### Maximum atomic spin moment and density of states near the Fermi level of crystals of space group Immm

Below are 11 crystals of space group Immm. Their maximum atomic spin moment and density of states near the Fermi level were calculated with PBE. The program was SIESTA. The atomic positions and cells had already been relaxed with PBEsol. Note the difference between the columns. The mean atomic mass follows from the formula, not from the calculations.

| crystal | max. spin moment of an atom (μB) | DOS within 0.2 eV of the Fermi level (states/eV per atom) | mean atomic mass (u) |
|---|---|---|---|
| CrGaF5 | 3.711 | 0.16 | 31 |
| CrGa4 | 2.285 | 0.41 | 66 |
| Zr2VN3 | 1.476 | 0.45 | 46 |
| Nb2CrCN2 | 2.249 | 0.51 | 46 |
| Mn2CoO3 | 4.171 | 0.56 | 36 |
| AlCo2Rh | 1.624 | 0.97 | 62 |
| AlCo2Ir | 1.589 | 0.99 | 84 |
| CoMo3 | 1.133 | 1.04 | 87 |
| Co2Pd | 1.775 | 1.11 | 75 |
| Ni2Pt | 0.706 | 1.46 | 104 |
| Ni2Au | 0.513 | 1.64 | 105 |

Compare the mean atomic mass with the maximum atomic spin moment. Where the mean atomic mass is higher, the maximum atomic spin moment tends to be smaller. An exception is Co2Pd. Its mean atomic mass of 75 u is higher than the 46 u of Zr2VN3. Its maximum atomic spin moment of 1.775 μB is larger than the 1.476 μB of Zr2VN3.